Here we compare 12 point defects in crystals that contain oxygen. We calculate their gap between filled and empty levels, distance to the site's neighbours and change in volume per atom with r2SCAN, using VASP 6.6.1.

```json
[
  {"crystal": "Si3GeO8", "crystal structure": "C2", "defect": "Sn-doped, cell of 24 atoms", "gap between filled and empty levels (eV)": 4.664, "mean distance to neighbours (Å)": 1.92, "change in volume (%)": 4.541},
  {"crystal": "Na4SeSO8", "crystal structure": "F222", "defect": "Cl-doped, cell of 28 atoms", "gap between filled and empty levels (eV)": 1.002, "mean distance to neighbours (Å)": 2.68, "change in volume (%)": 7.820},
  {"crystal": "Rb3NbO8", "crystal structure": "I-42m", "defect": "F-doped, cell of 24 atoms", "gap between filled and empty levels (eV)": 0.883, "mean distance to neighbours (Å)": 2.08, "change in volume (%)": 4.930},
  {"crystal": "ScAlO3", "crystal structure": "R3c", "defect": "Sn-doped, cell of 40 atoms", "gap between filled and empty levels (eV)": 0.652, "mean distance to neighbours (Å)": 2.15, "change in volume (%)": 3.966},
  {"crystal": "Mg5ZnO6", "crystal structure": "C2/m", "defect": "10% Cu", "gap between filled and empty levels (eV)": 0.551, "mean distance to neighbours (Å)": 2.12, "change in volume (%)": 0.334},
  {"crystal": "YVO4", "crystal structure": "I4_1/amd", "defect": "Ru-doped, cell of 36 atoms", "gap between filled and empty levels (eV)": 0.337, "mean distance to neighbours (Å)": 1.81, "change in volume (%)": 0.955},
  {"crystal": "MgZnGeO4", "crystal structure": "Imma", "defect": "Cu-doped, cell of 28 atoms", "gap between filled and empty levels (eV)": 0.263, "mean distance to neighbours (Å)": 2.08, "change in volume (%)": -0.156},
  {"crystal": "TaAlPb2O6", "crystal structure": "Pmm2", "defect": "8.33% F", "gap between filled and empty levels (eV)": 0.000, "mean distance to neighbours (Å)": 2.13, "change in volume (%)": 1.416},
  {"crystal": "BeTeO4", "crystal structure": "I-4", "defect": "B-doped, cell of 30 atoms", "gap between filled and empty levels (eV)": 0.000, "mean distance to neighbours (Å)": 1.48, "change in volume (%)": -2.658},
  {"crystal": "Zn2Sn3O8", "crystal structure": "P6_3mc", "defect": "F-doped, cell of 26 atoms", "gap between filled and empty levels (eV)": 0.000, "mean distance to neighbours (Å)": 2.24, "change in volume (%)": 1.917},
  {"crystal": "Mg2ZnO3", "crystal structure": "P-6m2", "defect": "Al-doped, cell of 36 atoms", "gap between filled and empty levels (eV)": 0.000, "mean distance to neighbours (Å)": 1.88, "change in volume (%)": 0.095},
  {"crystal": "ZnI2O6", "crystal structure": "P2_1", "defect": "25% Si", "gap between filled and empty levels (eV)": 0.000, "mean distance to neighbours (Å)": 1.62, "change in volume (%)": -6.785}
]
```

Crystals with a larger change in volume per atom mostly have a larger gap between filled and empty levels as well. The tendency fails for TaAlPb2O6 with 8.33% F against Cu-doped MgZnGeO4: the change in volume per atom of TaAlPb2O6 with 8.33% F is larger (1.416 % versus -0.156 %), and still its gap between filled and empty levels is smaller (0.000 eV versus 0.263 eV).